Crystals of space group C2/m that contain carbon: Debye temperature, mean nearest-neighbour distance and formation energy from calculation

Using MACE 0.3.16 at the MACE-MPA-0 level, the Debye temperature, mean nearest-neighbour distance and formation energy were worked out for 13 crystals of space group C2/m that contain carbon, as the table shows. The average atomic mass came from the formula alone, not from the calculations.

```
crystal,elastic Debye temperature (K),mean atomic mass (u),mean nearest-neighbour distance (Å),formation energy (eV/atom)
Ti6C5,861.0,32,2.07,-0.897
Hf2Ti3NbC6,706.5,55,2.22,-0.858
Ta3Nb4C7,637.6,71,2.23,-0.589
Zr6C5,637.5,55,2.27,-0.871
TaNbC2,630.1,74,2.23,-0.597
HfTa3C4,591.7,96,2.24,-0.781
Ta6WC7,552.2,97,2.21,-0.532
ZrAl5C6,547.4,25,2.11,0.287
Mo6C5,524.9,58,2.04,-0.034
Ta6C5,499.3,104,2.16,-0.680
Ta2Nb4C3,432.0,86,2.19,-0.563
Ca2CdC3N6,384.5,26,1.54,-0.667
Ca4SeCI2,267.2,63,2.77,-1.165
```

No crystal in the table exceeded the Debye temperature of Ti6C5, which came to 861.0 K, and none fell below the 267.2 K of Ca4SeCI2. No clear link between the formation energy and the Debye temperature emerged from these values.